## Crystals of space group C2/m and their volume per atom, formation energy and Debye temperature

We consider 13 crystals of space group C2/m. Their volume per atom, formation energy and Debye temperature were calculated with UPET 0.3.1 at the PET-OMat-S level and are listed below. The mean atomic mass follows from the formula and is therefore not a calculated result.

```
crystal	volume per atom (Å³)	formation energy (eV/atom)	mean atomic mass (u)	elastic Debye temperature (K)
Pb6Te3Se2S	32.13	-0.48	151.3	167
Au2As3	23.11	-0.03	123.7	167
RbKLa2Te4	40.80	-1.50	114.1	164
Ca2I3Br	40.69	-1.84	90.1	144
Ba5SeS4	34.37	-2.08	89.4	236
InCuSe2	21.41	-0.27	84.1	209
FeCo2Pd2	13.05	0.02	77.3	342
Al2Cu2Pt	13.61	-0.51	75.2	318
Zr3Hf2N5	11.95	-1.82	70.1	534
HfNb3N4	11.11	-1.25	64.2	606
Sr3Ru2S7	21.93	-1.01	57.5	253
SiGe	21.96	0.02	50.4	436
Al3Cu	15.00	-0.05	36.1	372
```

As the Debye temperature increases, the volume per atom mostly decreases. SiGe and Al2Cu2Pt form an exception: with Debye temperature values of 436 K and 318 K, the volume per atom of SiGe (21.96 Å³) is larger than that of Al2Cu2Pt (13.61 Å³).

A further exception is found when Ba5SeS4 is compared with Au2As3: Ba5SeS4 has the higher Debye temperature (236 K against 167 K), yet its volume per atom is larger than that of Au2As3 (34.37 Å³ against 23.11 Å³). The highest Debye temperature is found for HfNb3N4 and the lowest for Ca2I3Br.